Point defects in crystals that contain silicon compared by density of states near the Fermi level and maximum shift of a host atom

The table below lists the density of states near the Fermi level and maximum shift of a host atom of 8 point defects in crystals that contain silicon. I calculated all values with PBEsol in the unnamed plane-wave code.

```
crystal      crystal structure                                                               defect  DOS within 0.4 eV of the Fermi level (states/eV per atom)  max. shift of a host atom (Å)
SiGe6Sn                    R3m                                    Sn interstitial, cell of 33 atoms                                                       0.17                          2.444
Si5Ge5SnC                   Pm                     C-on-Ge antisite (site 1 of 5), cell of 24 atoms                                                       0.18                          0.436
Si5Ge5Pb2                 P3m1                           Si vacancy (site 3 of 5), cell of 35 atoms                                                       0.24                          1.421
PtSi                      Pnma  Pt vacancy, −2% biaxial strain in the (001) plane, cell of 31 atoms                                                       0.25                          0.224
W4Si5Ge3                    Cm                           Ge vacancy (site 1 of 3), cell of 35 atoms                                                       0.29                          0.225
HfPtSi2                 Pmn2_1    Pt-on-Si antisite (next to 4 Hf, 3 Pt and 3 Si), cell of 32 atoms                                                       0.36                          0.215
NiPdSiGe                P2_1/m                                  Ge-on-Pd antisite, cell of 32 atoms                                                       0.37                          0.317
Hf2Ti5IrSi8                 Pm                           Ti vacancy (site 1 of 5), cell of 31 atoms                                                       0.44                          0.191
```

Of all the crystals in the table, the Sn interstitial in SiGe6Sn has the largest maximum shift of a host atom, 2.444 Å. The smallest maximum shift of a host atom, 0.191 Å, belongs to the Ti vacancy in Hf2Ti5IrSi8. I see a general tendency for the maximum shift of a host atom to be smaller when the density of states near the Fermi level is higher. It is a tendency, not a law. The rule does not hold for the Ge-on-Pd antisite in NiPdSiGe compared with the Pt vacancy in PtSi. Its density of states near the Fermi level is higher (0.37 states/eV per atom versus 0.25 states/eV per atom), but its maximum shift of a host atom is larger (0.317 Å versus 0.224 Å).